### Density, band gap and lattice parameter a of crystals of space group P-6m2 that contain arsenic

We calculated the density, band gap and lattice parameter a of 8 crystals of space group P-6m2 that contain arsenic at the SCAN level with GPAW 26.7.0. The values are listed in the table below. The mean atomic mass listed in the table is not a calculated quantity but follows directly from the chemical formula.

<table>
<tr><th>crystal</th><th>density (g/cm³)</th><th>band gap (eV)</th><th>a (Å)</th><th>mean atomic mass (u)</th></tr>
<tr><td>CaCdAsI</td><td>4.28</td><td>0.0</td><td>5.054</td><td>88.58</td></tr>
<tr><td>K2Be2BiAs</td><td>4.06</td><td>0.5</td><td>4.112</td><td>63.35</td></tr>
<tr><td>KSr2AsI2</td><td>3.94</td><td>1.3</td><td>4.545</td><td>90.51</td></tr>
<tr><td>CaCdAsCl</td><td>3.85</td><td>0.2</td><td>4.659</td><td>65.72</td></tr>
<tr><td>KZnAs</td><td>3.81</td><td>0.6</td><td>4.183</td><td>59.80</td></tr>
<tr><td>KSr2AsBr2</td><td>3.66</td><td>0.9</td><td>4.431</td><td>74.84</td></tr>
<tr><td>K2Be2SbAs</td><td>3.25</td><td>0.8</td><td>4.049</td><td>48.82</td></tr>
<tr><td>K2Be2AsP</td><td>2.59</td><td>1.1</td><td>3.808</td><td>33.69</td></tr>
</table>

- As a rule, though not in every case, the mean atomic mass is higher for crystals whose lattice parameter a is larger.
- The trend does not hold for CaCdAsI and KSr2AsI2. The lattice parameter a is larger for CaCdAsI (5.054 Å) than for KSr2AsI2 (4.545 Å), but the mean atomic mass of CaCdAsI, 88.58 u, is lower than the 90.51 u of KSr2AsI2.
- The values of lattice parameter a span the interval between 3.808 Å, for K2Be2AsP, and 5.054 Å, for CaCdAsI.